## Crystals of space group P4/mmm, with densities of states near the Fermi level

This table holds calculated densities of states near the Fermi level for 9 crystals of space group P4/mmm. The method is SCAN, and the program is VASP 6.6.1. All structures were first relaxed with PBE. The calculations here then started from them. Unlike the other columns, the mean atomic mass is taken from the formula alone.

```json
[
  {"crystal": "GaH2F", "DOS within 0.2 eV of the Fermi level (states/eV per atom)": 0.1, "mean atomic mass (u)": 22.68},
  {"crystal": "InH2F", "DOS within 0.2 eV of the Fermi level (states/eV per atom)": 0.1, "mean atomic mass (u)": 33.96},
  {"crystal": "BaAl2SnO6", "DOS within 0.2 eV of the Fermi level (states/eV per atom)": 0.2, "mean atomic mass (u)": 40.60},
  {"crystal": "CoRuSi4", "DOS within 0.2 eV of the Fermi level (states/eV per atom)": 0.4, "mean atomic mass (u)": 45.39},
  {"crystal": "TlH2F", "DOS within 0.2 eV of the Fermi level (states/eV per atom)": 0.1, "mean atomic mass (u)": 56.35},
  {"crystal": "TiAlBi2O6", "DOS within 0.2 eV of the Fermi level (states/eV per atom)": 0.3, "mean atomic mass (u)": 58.88},
  {"crystal": "CaIrSO2", "DOS within 0.2 eV of the Fermi level (states/eV per atom)": 0.7, "mean atomic mass (u)": 59.27},
  {"crystal": "Ba2TaRuO6", "DOS within 0.2 eV of the Fermi level (states/eV per atom)": 0.5, "mean atomic mass (u)": 65.27},
  {"crystal": "Al4PdIr", "DOS within 0.2 eV of the Fermi level (states/eV per atom)": 0.4, "mean atomic mass (u)": 67.76}
]
```

Crystals with a higher density of states near the Fermi level mostly have a higher mean atomic mass too. TlH2F and BaAl2SnO6 are one counterexample. The density of states near the Fermi level of BaAl2SnO6 (0.2 states/eV per atom) is higher than that of TlH2F (0.1 states/eV per atom), but the mean atomic mass of BaAl2SnO6 (40.60 u) is lower than that of TlH2F (56.35 u).